We start with 8 crystals that contain sodium. Their band gaps were calculated with HSE06@PBE in GPAW, and the table shows the results. The structures themselves come from an earlier relaxation with PBEsol, not from the method used for the properties. The mean atomic mass in the table is not a calculated result. It follows directly from the chemical formula.

```
crystal             band gap (eV)  mean atomic mass (u)
NaLi5P2 (P3m1)               1.58                  15.0
NaO (P6_3/mmc)               3.89                  19.5
NaLi5Br2Cl4 (C2/m)           6.46                  29.9
NaYF4 (R-3m)                 9.02                  31.3
NaNbO3 (P4/mbm)              3.58                  32.8
Na3TaNb2O9 (Amm2)            3.97                  38.6
NaBiO3 (R-3)                 2.62                  56.0
NaLuHf2O6 (Pmm2)             4.75                  65.1
```

If you compare the mean atomic mass with the band gap crystal by crystal, no clear trend appears. NaYF4 stands out with the largest band gap in the table (9.02 eV), while the smallest band gap belongs to NaLi5P2 (1.58 eV).